The table below contains 16 crystals that contain oxygen, together with their formation energy, electron–phonon coupling constant and volume per atom as calculated in the unnamed code with r2SCAN. The column of mean atomic mass requires no calculation, as it is determined by the formula.

| crystal | formation energy (eV/atom) | mean atomic mass (u) | electron–phonon coupling λ | volume per atom (Å³) |
|---|---|---|---|---|
| Sc2AsO (R-3m) | -2.16 | 45.21 | 1.22 | 15.4 |
| Lu2Y2O (P4/mmm) | -1.17 | 108.75 | 0.75 | 23.4 |
| Y6O (P-31m) | -0.87 | 78.49 | 0.65 | 27.9 |
| Sc6O (P-31m) | -0.91 | 40.82 | 0.50 | 21.0 |
| La3MgO (Pm-3m) | -1.32 | 91.41 | 0.44 | 26.9 |
| Lu3MgO (Pm-3m) | -1.23 | 113.04 | 0.41 | 20.5 |
| Ti6O (P-31m) | -0.89 | 43.31 | 0.39 | 15.2 |
| La3InO (Pm-3m) | -1.60 | 109.51 | 0.32 | 26.3 |
| Sc2O (I4_1/amd) | -2.17 | 35.30 | 0.28 | 15.5 |
| MgSc3O (Pm-3m) | -1.35 | 35.03 | 0.21 | 18.0 |
| Sc3ZnO (Pm-3m) | -1.54 | 43.25 | 0.20 | 16.4 |
| IrRuO4 (Cmmm) | -1.08 | 59.55 | 0.20 | 10.5 |
| BaNaTa2O6 (P4/mmm) | -3.02 | 61.82 | 0.20 | 13.0 |
| KSrNb2O6 (P4/mmm) | -2.98 | 40.85 | 0.19 | 13.0 |
| IrO2 (rutile) | -0.95 | 74.74 | 0.17 | 10.6 |
| PdRhO2 (R-3m) | -0.74 | 60.33 | 0.12 | 12.0 |

Crystals with a larger electron–phonon coupling constant tend to have a larger volume per atom as well. An exception is found in Sc2AsO and La3InO: although the electron–phonon coupling constant of Sc2AsO is larger (1.22 against 0.32), its volume per atom is smaller than that of La3InO (15.4 Å³ against 26.3 Å³).